**Crystals of space group P6_3/mmc: calculated net spin moments per atom**

Calculated values only: net spin moments per atom of 8 crystals of space group P6_3/mmc, obtained with VASP at the r2SCAN level. Before these calculations, all structures had been relaxed using PBE+U. No calculation lies behind the mean atomic mass. It is fixed by the composition in the formula. Caution: being calculated does not mean a crystal can be made. Some in this list exist only on paper.

| crystal | net moment per atom (μB) | mean atomic mass (u) |
|---|---|---|
| Ba3VRu2O9 | 0.00 | 54 |
| Mn2TlAgO4 | 0.96 | 61 |
| Mn2GaFeO5 | 0.00 | 35 |
| Sr3Mn2RuO9 | 0.00 | 41 |
| Ba3Ni2WO9 | 0.13 | 57 |
| Cs2RbCr2F9 | 0.00 | 45 |
| Mn2CrInO5 | 1.45 | 40 |
| Rb3Mn2F9 | 0.57 | 38 |

Here the mean atomic mass gives no useful hint about the net spin moment per atom. The 5 crystals that contain manganese have a mean net spin moment per atom of 0.60 μB. The others average 0.04 μB.